This memo covers 19 films that contain copper. For each one the table gives surface energy, work function and mean nearest-neighbour distance, as calculated with PBE in VASP.

| crystal | crystal structure | film | surface energy (J/m²) | work function (eV) | mean nearest-neighbour distance (Å) |
|---|---|---|---|---|---|
| CuAuSn(001) | I4/mmm | 6.4 Å | 0.56 | 4.322 | 2.757 |
| SrCu2Sb2(100) | P4/nmm | 4.6 Å | 0.52 | 3.886 | 2.701 |
| Al7Cu(11-20) | R-3m | 5.7 Å | 0.96 | 4.200 | 2.674 |
| Al2Cu(001) | C2/m | 4.5 Å | 0.78 | 4.302 | 2.645 |
| Cu3Sn(100) | Pmmn | 8.7 Å | 0.86 | 4.464 | 2.639 |
| Al2CuAg2(010) | Immm | 3.9 Å | 1.05 | 4.073 | 2.614 |
| MnAlInCu(110) | P4mm | 8.4 Å | 0.92 | 4.388 | 2.608 |
| NiCu2Sn(001) | Cmcm | 8.7 Å | 0.98 | 4.553 | 2.591 |
| TiCu(100) | P4/nmm | 4.7 Å | 1.99 | 3.677 | 2.586 |
| NaCuAs(11-20) | P6_3/mmc | 8.1 Å | 0.74 | 4.441 | 2.536 |
| CuSe(10-10) | NiAs type | 6.7 Å | 0.34 | 5.353 | 2.516 |
| NiCu2Pt(010) | C2/m | 5.3 Å | 1.89 | 4.791 | 2.495 |
| NiCu3(110) | Pmmm | 4.2 Å | 1.46 | 4.905 | 2.471 |
| AlCoCu(100) | I4mm | 4.3 Å | 2.13 | 4.205 | 2.432 |
| Al3NiCu(11-20) | P3m1 | 8.2 Å | 1.34 | 4.624 | 2.425 |
| VAlCoCu(110) | P4mm | 7.8 Å | 1.78 | 4.588 | 2.396 |
| CoCuSi2(100) | Pmn2_1 | 12.0 Å | 1.67 | 4.699 | 2.274 |
| CuP2(001) | P2_1/c | 7.0 Å | 1.15 | 5.222 | 2.214 |
| ZnCuS4(001) | P2_1/c | 5.9 Å | 0.14 | 5.350 | 2.184 |

Sorting by mean nearest-neighbour distance mostly sorts by work function in reverse: crystals with a larger mean nearest-neighbour distance generally show a smaller work function. The trend breaks for CuAuSn(001) and TiCu(100). With 2.757 Å against 2.586 Å, the mean nearest-neighbour distance of CuAuSn(001) is larger, while its work function of 4.322 eV is larger than the 3.677 eV of TiCu(100). For mean nearest-neighbour distance, the range runs from 2.184 Å for ZnCuS4(001) up to 2.757 Å for CuAuSn(001).